# Crystals of the CsCl type that contain cobalt: calculated formation energy, lattice parameter a and maximum zone-centre phonon frequency without LO shift

We report the formation energy, lattice parameter a and maximum zone-centre phonon frequency without LO shift of 9 crystals of the CsCl type that contain cobalt, calculated at the r2SCAN level with the unnamed plane-wave code.

```
crystal,formation energy (eV/atom),a (Å),"max. phonon at Γ, no LO shift (cm⁻¹)"
ZrCo,-0.341,3.2095,193.6
CoSi,-0.342,2.7627,291.2
CoNi,0.121,2.7982,253.1
CoMo,0.185,2.9981,229.7
MnCo,-0.148,2.8412,278.6
CoCu,0.305,2.8142,272.6
FeCo,-0.235,2.8392,278.6
AlCo,-0.545,2.8232,347.9
VCo,-0.171,2.8888,235.9
```

In broad terms, the lattice parameter a tends to be smaller where the maximum zone-centre phonon frequency without LO shift is higher. Comparing MnCo with CoNi illustrates a departure from the trend. With a maximum zone-centre phonon frequency without LO shift of 278.6 cm⁻¹ against 253.1 cm⁻¹, MnCo might be expected to follow the pattern, yet its lattice parameter a of 2.8412 Å is larger than the 2.7982 Å found for CoNi. Across the table, the maximum zone-centre phonon frequency without LO shift spans from 193.6 cm⁻¹ in ZrCo up to 347.9 cm⁻¹ in AlCo.